**Data set: mean nearest-neighbour distance, formation energy and density of crystals of space group P3m1**

We calculate the mean nearest-neighbour distance, formation energy and density of 11 crystals of space group P3m1 with rev-vdW-DF2, running Quantum ESPRESSO, and collect the results in this table. We derive the mean atomic mass from the chemical formula, not from the calculations.

```
crystal      mean atomic mass (u)  mean nearest-neighbour distance (Å)  formation energy (eV/atom)  density (g/cm³)
ZnPb2I6                     137.9                                 3.13                      -0.833            5.935
Ca3SnBr8                     73.2                                 2.93                      -1.993            3.699
Al2CuGeTe5                   92.0                                 2.78                      -0.207            6.021
W2Te3Se                     138.2                                 2.68                      -0.130            9.443
WMoTe3Se                    123.6                                 2.68                      -0.215            8.454
ScGe2SbS5                    52.5                                 2.62                      -0.800            4.083
PtMo3Te3Se5                 105.0                                 2.60                      -0.348            7.792
PdBrCl                       73.9                                 2.58                      -0.366            5.459
Ge5Se7S3                     67.5                                 2.53                      -0.163            5.084
Zr2Si4Ge3C3                  45.7                                 2.12                       0.101            4.616
ScAlB2N4                     18.7                                 1.72                      -0.696            3.580
```

The table's largest mean nearest-neighbour distance belongs to ZnPb2I6 (3.13 Å), its smallest to ScAlB2N4 (1.72 Å). As a rule, though not without exceptions, the mean atomic mass is higher where the mean nearest-neighbour distance is larger. Compare Ca3SnBr8 with PtMo3Te3Se5: Ca3SnBr8 has a larger mean nearest-neighbour distance (2.93 Å against 2.60 Å), and still its mean atomic mass is lower (73.2 u against 105.0 u). ScGe2SbS5 and PdBrCl give another counterexample. Compared with PdBrCl, ScGe2SbS5 shows a larger mean nearest-neighbour distance (2.62 Å versus 2.58 Å) together with a lower mean atomic mass (52.5 u versus 73.9 u). ScGe2SbS5 and PtMo3Te3Se5 match closely in mean nearest-neighbour distance (2.62 Å against 2.60 Å) and still differ clearly in mean atomic mass (52.5 u against 105.0 u).